This table contains the electron affinity and band gap of 6 films that contain magnesium. All values were obtained from calculations with MS2 in VASP 6.6.1. The calculations were performed on crystal structures that had first been relaxed with r2SCAN.

```
crystal         crystal structure    film  electron affinity (eV)  band gap (eV)
MgO(10-10)               wurtzite  11.4 Å                   2.349            3.1
MgCdSeS(11-20)               P3m1   8.3 Å                   3.655            2.5
MgZnTe2(11-20)                R3m   8.8 Å                   3.259            2.4
MgSb2O6(100)             P4_2/mnm   9.5 Å                   6.266            2.2
MgTe(10-10)                P6_422  14.2 Å                   3.929            2.0
MgPbSeS(11-20)              P-6m2   9.9 Å                   4.002            1.2
```

Among these crystals, the band gap is largest for MgO(10-10) (3.1 eV) and smallest for MgPbSeS(11-20) (1.2 eV). The electron affinity and the band gap tend to move in opposite directions: crystals with a larger electron affinity mostly show a smaller band gap. MgCdSeS(11-20) departs from this tendency: its electron affinity is larger than that of MgZnTe2(11-20) (3.655 eV against 3.259 eV), yet its band gap is larger (2.5 eV against 2.4 eV). Although the electron affinity of MgTe(10-10) (3.929 eV) is close to that of MgPbSeS(11-20) (4.002 eV), the two differ markedly in band gap, with 2.0 eV and 1.2 eV.